### Results of a calculation of density and volume per atom for crystals of three elements

In a series of Quantum ESPRESSO 7.5 calculations with PBE, the density and volume per atom were determined for 10 crystals of three elements, and the table summarizes the outcome. The mean atomic mass listed for each crystal follows from its formula alone and does not come from the calculations.

```
crystal         structure  density (g/cm³)  mean atomic mass (u)  volume per atom (Å³)
K2LiP                Cmcm              1.7                    29                28.765
YMn2O4             I4_1/a              5.5                    38                11.404
ScInO3   cubic perovskite              5.2                    42                13.332
KRu4O8               I4/m              6.1                    44                12.026
TiMoN                Imma              7.2                    53                12.141
Li2IBr                R3m              3.1                    55                29.416
Fe2Se3S                Pm              6.6                    63                15.890
In2AsN                R3m              6.0                    80                22.213
ZrHf4N5              R-3m             12.3                    88                11.818
WMoSe6               P4mm              4.2                    94                37.103
```

A general tendency emerges from the data, in that a lower density is usually found in crystals with a larger volume per atom. Not all crystals follow the trend, as TiMoN and YMn2O4 show. The volume per atom is larger for TiMoN (12.141 Å³ versus 11.404 Å³), but the density of TiMoN, 7.2 g/cm³, is higher than that of YMn2O4, 5.5 g/cm³. The higher density of TiMoN compared with YMn2O4 comes despite its larger volume per atom. It follows from the mean atomic mass, which is 53 u for TiMoN and only 38 u for YMn2O4, and since density is mass over volume per atom, this is the whole explanation. The 3 crystals that contain nitrogen have a mean density of 8.5 g/cm³, while the remaining crystals average 4.6 g/cm³. Although the volume per atom is almost identical for KRu4O8 (12.026 Å³) and ZrHf4N5 (11.818 Å³), their density differs markedly, at 6.1 g/cm³ against 12.3 g/cm³.